# Density and formation energy for crystals of space group P2/m

For 9 crystals of space group P2/m, the density and formation energy were calculated in VASP 6.6.1 with PBEsol. The results are tabulated here. Mean atomic mass: from the formula, not computed.

| crystal | density (g/cm³) | mean atomic mass (u) | formation energy (eV/atom) |
|---|---|---|---|
| Co3PdIr | 12.887 | 95.09 | 0.120 |
| InBi | 9.232 | 161.90 | 0.024 |
| Hf3SnO8 | 8.786 | 65.18 | -3.167 |
| Zr7HfN8 | 8.209 | 58.07 | -1.977 |
| TiNbW2O8 | 7.971 | 53.04 | -2.406 |
| BaNiPdAs2 | 7.343 | 90.46 | -0.708 |
| AlMo | 6.709 | 61.47 | -0.044 |
| AuBiS4 | 6.476 | 89.03 | -0.107 |
| ZrSiGe2O8 | 5.523 | 32.71 | -2.381 |

Where the formation energy is higher, the mean atomic mass is usually higher too. One case against the trend: for Zr7HfN8 the formation energy is -1.977 eV/atom and the mean atomic mass is 58.07 u, for Hf3SnO8 the formation energy is -3.167 eV/atom and the mean atomic mass is 65.18 u. The higher formation energy here comes with the lower mean atomic mass. Co3PdIr has the highest formation energy in the table (0.120 eV/atom), and Hf3SnO8 has the lowest formation energy (-3.167 eV/atom).

The results do not establish that every crystal can be made. Some of them exist only on paper.